Here we look at 8 crystals of space group R3m. Their elastic constant C33, Poisson's ratio and shear modulus were calculated in UPET 0.3.1 with PET-OMat-S, and the table below shows the results.

| crystal | C33 (GPa) | Poisson's ratio | shear modulus (GPa) |
|---|---|---|---|
| GaIn2AuSb4 | 63.50 | 0.3718 | 11.59 |
| CuAuI2 | 62.91 | 0.3702 | 10.04 |
| TiAl2Cu | 246.17 | 0.3338 | 37.83 |
| Sr3VMnO8 | 179.12 | 0.3229 | 30.94 |
| Zn3CdHgS5 | 115.82 | 0.3182 | 24.65 |
| Al2CoCu | 238.02 | 0.3111 | 49.71 |
| Al5B2N7 | 538.63 | 0.2965 | 100.54 |
| ScAlIn2N4 | 387.20 | 0.2635 | 104.32 |

- As a rule, though not without exceptions, the crystals whose shear modulus is higher are those whose Poisson's ratio is lower.
- You can see an exception in TiAl2Cu and Zn3CdHgS5: TiAl2Cu has the higher shear modulus of the two, 37.83 GPa compared with 24.65 GPa, and still its Poisson's ratio (0.3338) is higher than that of Zn3CdHgS5 (0.3182).
- Grouping the crystals gives the following means for the Poisson's ratio: 0.3012 for the 4 that contain aluminium, and 0.3458 for the remainder.